Crystals that contain niobium: calculated shear modulus and product of resistivity and mean free path

Using VASP 6.6.1 with PBEsol, I calculated the shear modulus and product of resistivity and mean free path of 9 crystals that contain niobium, as listed below.

\begin{tabular}{lrrr}
\hline
crystal & structure & shear modulus (GPa) & resistivity × mean free path (×10⁻¹⁶ Ω m²) \\
\hline
Nb2Mo & Fmmm & 61.49 & 5.8 \\
NbVMo2 & P4/mmm & 84.42 & 6.1 \\
TaNb2Ru3 & P4/mmm & 67.52 & 7.5 \\
NbAlRh2 & P4/mmm & 114.86 & 8.3 \\
NbPtMo2 & P4/mmm & 76.20 & 5.5 \\
HfNbCN & P3m1 & 167.65 & 24.9 \\
HfNbN & P4/nmm & 113.82 & 12.3 \\
TaNbAg2 & P4/mmm & 39.66 & 6.7 \\
TaNb2 & I4/mmm & 48.28 & 4.5 \\
\hline
\end{tabular}

There was a general tendency for a larger product of resistivity and mean free path to go with a higher shear modulus. One exception was TaNbAg2: its product of resistivity and mean free path was larger than that of NbPtMo2 (6.7 ×10⁻¹⁶ Ω m² against 5.5 ×10⁻¹⁶ Ω m²), yet its shear modulus was lower (39.66 GPa against 76.20 GPa). Another exception was TaNb2Ru3. Its product of resistivity and mean free path of 7.5 ×10⁻¹⁶ Ω m² was larger than the 6.1 ×10⁻¹⁶ Ω m² of NbVMo2, but its shear modulus, 67.52 GPa, was lower than the 84.42 GPa of NbVMo2. The shear modulus ranged from 39.66 GPa for TaNbAg2 up to 167.65 GPa for HfNbCN.